## Films that contain aluminium: electron affinity, mean nearest-neighbour distance and surface energy

This table gives calculated values of the electron affinity, mean nearest-neighbour distance and surface energy for 15 films that contain aluminium. The calculations used LDA as implemented in VASP.

| crystal | crystal structure | film | electron affinity (eV) | mean nearest-neighbour distance (Å) | surface energy (J/m²) |
|---|---|---|---|---|---|
| AlN(10-10) | wurtzite | 21.4 Å | 3.08 | 1.8549 | 2.49 |
| ScAlO3(11-20) | R-3 | 7.5 Å | 3.16 | 1.8742 | 1.82 |
| Al3BAs4(11-20) | R3m | 3.8 Å | 4.12 | 2.2288 | 0.62 |
| GaAlP2(11-20) | P3m1 | 7.6 Å | 4.10 | 2.3051 | 0.94 |
| Al5AsP4(11-20) | R3m | 5.8 Å | 5.37 | 2.3400 | 1.09 |
| Al2AsP(11-20) | P3m1 | 7.8 Å | 4.13 | 2.3449 | 0.88 |
| AlGa4As3P2(11-20) | R3m | 7.8 Å | 4.40 | 2.3653 | 0.87 |
| AlInS3(10-10) | P6_3/mmc | 13.5 Å | 4.96 | 2.3785 | 0.52 |
| Al3As2P(100) | I-4m2 | 9.9 Å | 4.85 | 2.3825 | 0.96 |
| Al2Ga2InAs5(010) | Imm2 | 4.0 Å | 4.06 | 2.4018 | 0.67 |
| GaAl3As4(010) | Cm | 9.9 Å | 4.17 | 2.4174 | 0.80 |
| AlGaSbAs(11-20) | R3m | 4.1 Å | 3.95 | 2.4396 | 0.62 |
| Al2InAs3(100) | I-4m2 | 8.2 Å | 4.38 | 2.4593 | 0.80 |
| AlIn2Sb2As(010) | Imm2 | 6.6 Å | 4.87 | 2.6426 | 0.62 |
| InAlSb2(11-20) | R3m | 11.1 Å | 4.39 | 2.6808 | 0.59 |

The mean nearest-neighbour distance and the surface energy broadly move in opposite directions: where the mean nearest-neighbour distance is larger, the surface energy is mostly lower. One counterexample is Al3As2P(100), whose mean nearest-neighbour distance of 2.3825 Å is larger than that of Al3BAs4(11-20) (2.2288 Å), although its surface energy, 0.96 J/m², is higher than the 0.62 J/m² of Al3BAs4(11-20). Likewise, the surface energy of Al2InAs3(100) is higher than that of AlInS3(10-10) (0.80 J/m² and 0.52 J/m²), even though Al2InAs3(100) has a larger mean nearest-neighbour distance (2.4593 Å and 2.3785 Å).